Mean nearest-neighbour distance and work function of films that contain cadmium

The table below lists the mean nearest-neighbour distance and work function of 9 films that contain cadmium, calculated with PBEsol in VASP.

| crystal | crystal structure | film | mean nearest-neighbour distance (Å) | work function (eV) |
|---|---|---|---|---|
| Ca3Cd15Bi2(111) | – | 13 Å, Bi at the surface | 3.08 | 3.89 |
| Sr3CaCd2P3Br3(110) | – | 9 Å, Cd at the surface | 2.93 | 3.97 |
| CdAg(11-20) | – | 8 Å, Ag at the surface | 2.83 | 4.19 |
| LiCdAg2(110) | Heusler | 4.6 Å | 2.80 | 3.77 |
| YCdPt(110) | I4mm | 5.2 Å | 2.77 | 3.54 |
| Cd3Ni(111) | Cu3Au type | 4.7 Å | 2.70 | 4.27 |
| CdCoIrSi(110) | P4mm | 6.0 Å | 2.45 | 4.69 |
| LiCdO2(11-20) | R-3m | 9.6 Å | 2.06 | 5.57 |
| Mg2Zn3CdO6(10-10) | – | 10 Å, Cd at the surface | 2.06 | 5.34 |

Taken as a whole, the table shows a tendency for the work function to be smaller in crystals whose mean nearest-neighbour distance is larger. Not every pair follows the pattern. For Sr3CaCd2P3Br3(110) and YCdPt(110), the mean nearest-neighbour distances are 2.93 Å and 2.77 Å, so Sr3CaCd2P3Br3(110) has the larger mean nearest-neighbour distance, yet the work functions are 3.97 eV and 3.54 eV, and the work function of Sr3CaCd2P3Br3(110) is the larger one. The work function ranges from 3.54 eV for YCdPt(110) to 5.57 eV for LiCdO2(11-20).